## Computed work function and density of states near the Fermi level for sheets that contain tungsten

Using optB88-vdW in CP2K, we calculated the work function and density of states near the Fermi level of 7 sheets that contain tungsten, and the results are collected in the table below. The crystal structures had already been relaxed with PBE+D3(BJ) before these calculations were made.

```
crystal           form  work function (eV)  DOS within 0.2 eV of the Fermi level (states/eV per atom)
Nb2WMoS8  single layer               6.227                                                      0.483
WTe2      single layer               3.819                                                      0.163
Ta2WS6    single layer               6.155                                                      0.548
TaWS4         2 layers               6.073                                                      0.422
ReWSe4        2 layers               4.265                                                      0.400
WMoTe4    single layer               4.570                                                      0.189
VWS4          4 layers               6.131                                                      0.497
```

The work function and the density of states near the Fermi level move together for most of these crystals, a larger work function generally coming with a higher density of states near the Fermi level. One pair that breaks the pattern is Nb2WMoS8 and Ta2WS6. Although Nb2WMoS8 has a larger work function (6.227 eV, compared with 6.155 eV for Ta2WS6), its density of states near the Fermi level is lower (0.483 states/eV per atom, compared with 0.548 states/eV per atom). Nb2WMoS8 has the largest work function in the table, 6.227 eV, and WTe2 the smallest work function, 3.819 eV. The 4 crystals that contain sulfur have a mean work function of 6.147 eV, against 4.218 eV for the rest.